### Copper vacancies: maximum shift of a host atom, density of states near the Fermi level and defect formation energy

12 copper vacancies. Columns: maximum shift of a host atom, density of states near the Fermi level and defect formation energy. Values calculated with PBEsol, run in VASP.

| crystal | crystal structure | defect | max. shift of a host atom (Å) | DOS within 0.4 eV of the Fermi level (states/eV per atom) | defect formation energy (eV) |
|---|---|---|---|---|---|
| Al4NiCuW2 | P4/mmm | Cu vacancy, cell of 31 atoms | 0.019 | 0.775 | 1.57 |
| MgCu2 | cubic Laves | Cu vacancy, cell of 23 atoms | 0.045 | 0.371 | 1.25 |
| Cu7Ir | P4/mmm | Cu vacancy (site 2 of 4), cell of 31 atoms | 0.070 | 0.557 | 1.75 |
| Al3CoCuIr | P4mm | Cu vacancy, cell of 23 atoms | 0.072 | 0.325 | 0.56 |
| YAl8Cu4 | I4/mmm | Cu vacancy, cell of 25 atoms | 0.077 | 0.280 | 1.01 |
| Al4CoCu | P4/mmm | Cu vacancy, cell of 23 atoms | 0.086 | 0.459 | 0.78 |
| Cu8Sb3As | P4mm | Cu vacancy (site 3 of 6), cell of 23 atoms | 0.092 | 0.326 | 0.19 |
| Al4NiCu3 | Pmmm | Cu vacancy (8-fold site), cell of 31 atoms | 0.100 | 0.217 | 0.19 |
| TiAlCu6 | Pmm2 | Cu vacancy (site 1 of 4), cell of 31 atoms | 0.119 | 0.475 | 1.16 |
| Mg3Cu8Pd | P-4m2 | Cu vacancy (6-fold site), cell of 23 atoms | 0.136 | 0.350 | 1.17 |
| MgCu | P4mm | Cu vacancy (13-fold site), cell of 23 atoms | 0.196 | 0.338 | 0.85 |
| Al6Cu2Ru | P-3m1 | Cu vacancy, cell of 35 atoms | 0.684 | 0.362 | 0.96 |

Of all entries, the Cu vacancy in Al4NiCuW2 has the highest density of states near the Fermi level and the Cu vacancy in Al4NiCu3 the lowest (0.775 states/eV per atom and 0.217 states/eV per atom). In most rows a higher density of states near the Fermi level goes with a higher defect formation energy. Exception: the Cu vacancy in Al4CoCu has the higher density of states near the Fermi level (0.459 states/eV per atom vs 0.280 states/eV per atom for the Cu vacancy in YAl8Cu4), but its defect formation energy is lower (0.78 eV vs 1.01 eV).

Defect energies: neutral defects, atoms exchanged with the pure elements.